The table lists distance to the site's neighbours and change in volume per atom for 11 point defects in crystals that contain copper. I calculated every value with r2SCAN+rVV10, running VASP 6.6.1.

```
crystal	crystal structure	defect	mean distance to neighbours (Å)	change in volume (%)
Cu2As	P4/nmm	25% P	2.515	-2.128
CuO	zinc blende	25% N	1.832	-1.523
CuSn3O4	P4mm	16.7% Al	1.843	-0.578
CuAuSn2	R3	Ag-doped, cell of 24 atoms	2.781	-0.010
Al5CuW2	P4/mmm	In-doped, cell of 32 atoms	2.799	1.460
CuSiO3	Pmma	Ag-doped, cell of 40 atoms	2.070	1.781
Na2TiCuS4	P-6m2	25% Cl	2.366	2.183
CsCuO	Cmcm	Pb-doped, cell of 36 atoms	2.257	2.697
Zn4Ni3Cu	I4/mmm	16.7% Ag, +1.6% biaxial strain in the (001) plane	2.636	3.460
CdCu2GeS4	Pmn2_1	12.5% Br	2.685	5.096
CuCl2	C2/m	25% Au	2.383	5.112
```

Between the distance to the site's neighbours and the change in volume per atom there is no clear connection in these results. Take Na2TiCuS4 with 25% Cl and CuCl2 with 25% Au. Their distance to the site's neighbours is almost equal (2.366 Å against 2.383 Å), while their change in volume per atom differs clearly (2.183 % against 5.112 %).